# Calculated mean nearest-neighbour distance and formation energy of crystals of three elements

The calculations covered 10 crystals of three elements. They were done in UPET 0.3.1 with PET-OMAD-S. The table records the mean nearest-neighbour distance and formation energy for each.

| crystal | structure | mean nearest-neighbour distance (Å) | formation energy (eV/atom) |
|---|---|---|---|
| B6Sb5As | Cm | 2.18 | 0.32 |
| Cd4CuAs3 | P-6m2 | 2.72 | 0.16 |
| Al2CdAg5 | Pmm2 | 2.81 | -0.09 |
| In7Au4Pd | P-43m | 2.79 | -0.20 |
| GaBi3Br3 | Pm-3m | 3.01 | -0.24 |
| CuSbS2 | Pnma | 2.32 | -0.30 |
| Cd2TeSe | C222 | 2.68 | -0.46 |
| Ta2Pt6Si | P-6 | 2.61 | -0.56 |
| La2CdGe | Amm2 | 3.00 | -0.59 |
| Sc3AlIr4 | Im-3m | 2.72 | -0.98 |

The mean nearest-neighbour distance ranged from 2.18 Å for B6Sb5As to 3.01 Å for GaBi3Br3. Knowing the formation energy did not help to predict the mean nearest-neighbour distance here. The two were not clearly related.